Surface energy and mean nearest-neighbour distance of films that contain manganese

This table gives 9 films that contain manganese and their surface energy and mean nearest-neighbour distance. All values come from SevenNet-l3i5 calculations run in SevenNet 0.13.0.

```
crystal       crystal structure    film  surface energy (J/m²)  mean nearest-neighbour distance (Å)
MnCoP(010)                 Pnma   5.1 Å                    1.9                                2.223
Mn2SiGe(001)               P2_1  13.8 Å                    1.6                                2.349
Mn3Ir(10-10)           P6_3/mmc   8.9 Å                    2.4                                2.429
MnAlCo2(110)            Heusler   6.0 Å                    2.1                                2.435
NaMnP(100)               P4/nmm   7.5 Å                    0.8                                2.479
YMnSi(100)               P4/nmm   9.7 Å                    1.6                                2.486
Mn2As(001)               P4/nmm   6.3 Å                    1.0                                2.497
CaMn5S6(100)               C2/m  16.6 Å                    0.5                                2.499
MnZn2Cu(110)             P4/mmm   7.7 Å                    1.2                                2.601
```

Among these crystals, the surface energy is highest for Mn3Ir(10-10) and lowest for CaMn5S6(100). The values are 2.4 J/m² and 0.5 J/m². Crystals with a higher surface energy mostly have a smaller mean nearest-neighbour distance. Mn3Ir(10-10) and MnCoP(010) are an exception. Mn3Ir(10-10) has the higher surface energy (2.4 J/m² against 1.9 J/m²). Yet its mean nearest-neighbour distance is larger, at 2.429 Å against 2.223 Å.